**Density and volume per atom of crystals of space group P2/m**

Calculations with PBEsol in VASP 6.6.1 gave density and volume per atom for 12 crystals of space group P2/m. The results are listed below. Unlike the other values, the mean atomic mass is fixed by the formula. Limitation: the calculations do not establish that each crystal can be made. Some are purely hypothetical.

```
crystal,density (g/cm³),volume per atom (Å³),mean atomic mass (u)
HfTi7N8,6.8,9.59,39
LiCrF4,3.5,10.63,22
Fe3Co2Ni,8.7,10.91,57
Zr2Hf3TiN6,10.5,11.21,71
ZrTa5C6,13.2,11.21,89
Hf2TiC3,10.6,11.50,73
Fe5Co2NiPt2,11.7,11.96,85
CoNiPdPt,13.5,12.89,105
CoAg,10.1,13.67,83
ZnCdAu2,14.0,17.01,143
In2NiCu,8.4,17.34,88
Pt3SnTe8,9.3,25.67,144
```

The volume per atom is largest for Pt3SnTe8 (25.67 Å³) and smallest for HfTi7N8 (9.59 Å³). Where the mean atomic mass is higher, the volume per atom is mostly larger too. ZrTa5C6 and CoAg break the trend. The mean atomic mass is higher for ZrTa5C6 (89 u) than for CoAg (83 u). The volume per atom is smaller for ZrTa5C6 (11.21 Å³) than for CoAg (13.67 Å³). A further exception follows. CoNiPdPt has a higher mean atomic mass than In2NiCu (105 u against 88 u). Its volume per atom is smaller (12.89 Å³ against 17.34 Å³). 3 crystals contain platinum. Their mean volume per atom is 16.84 Å³. For the others it is 12.56 Å³.